# Table: ionisation energy, band gap and electron affinity for films with (010) faces

All values below come from PBE+D4 calculations in CP2K 2026.2 and give the ionisation energy, band gap and electron affinity of 6 films with (010) faces. All structures were relaxed with PBE before these calculations.

| crystal | crystal structure | film | ionisation energy (eV) | band gap (eV) | electron affinity (eV) |
|---|---|---|---|---|---|
| ZnCdHg2S4(010) | Cm | 10.3 Å | 5.808 | 1.10 | 4.71 |
| Al4InAs2P3(010) | Cm | 8.0 Å | 5.614 | 1.37 | 4.24 |
| BiSbO4(010) | Cmmm | 7.4 Å | 6.290 | 1.55 | 4.74 |
| BaS2(010) | C2/c | 4.8 Å | 5.276 | 1.85 | 3.43 |
| Al4SbAsP2(010) | Cm | 4.1 Å | 5.839 | 2.02 | 3.82 |
| GaCuAsCl(010) | Cc | 3.9 Å | 5.521 | 2.18 | 3.34 |

Of all entries, GaCuAsCl(010) shows the smallest electron affinity, 3.34 eV, and BiSbO4(010) the largest electron affinity, 4.74 eV. Crystals with a higher ionisation energy tend to have a larger electron affinity as well. Not every pair follows the rule. The ionisation energy of Al4SbAsP2(010) is higher than that of ZnCdHg2S4(010), 5.839 eV against 5.808 eV, yet its electron affinity, 3.82 eV, is smaller than that of ZnCdHg2S4(010), 4.71 eV.